Survey of sheets that contain selenium: layer spacing, mean nearest-neighbour distance and energy above the bulk

The table lists the layer spacing, mean nearest-neighbour distance and energy above the bulk of 8 sheets that contain selenium, all calculated with PBE+D3 in SIESTA.

```
crystal           form  layer spacing (Å)  mean nearest-neighbour distance (Å)  energy above the bulk (J/m²)
LiSbSe2       2 layers              11.83                                 2.72                          0.60
BiSb3Te3Se3   2 layers               9.99                                 2.92                          0.39
Bi2Sb2Te3Se3  2 layers               9.87                                 2.94                          0.43
Sb2TeSeS      2 layers               9.58                                 2.90                          0.52
Sb4SeS5       2 layers               9.32                                 2.75                          0.35
Ga2In2Se3S    2 layers               8.21                                 2.56                          0.31
GaSe          4 layers               8.03                                 2.48                          0.34
Sn4Se3S5      2 layers               5.97                                 2.66                          0.38
```

Of all entries, Bi2Sb2Te3Se3 shows the largest mean nearest-neighbour distance and GaSe the smallest mean nearest-neighbour distance. As a rule, though not without exceptions, a larger layer spacing goes with a larger mean nearest-neighbour distance in this table. Compare LiSbSe2 with Bi2Sb2Te3Se3: a larger layer spacing for LiSbSe2 (11.83 Å against 9.87 Å) comes with a smaller mean nearest-neighbour distance (2.72 Å against 2.94 Å).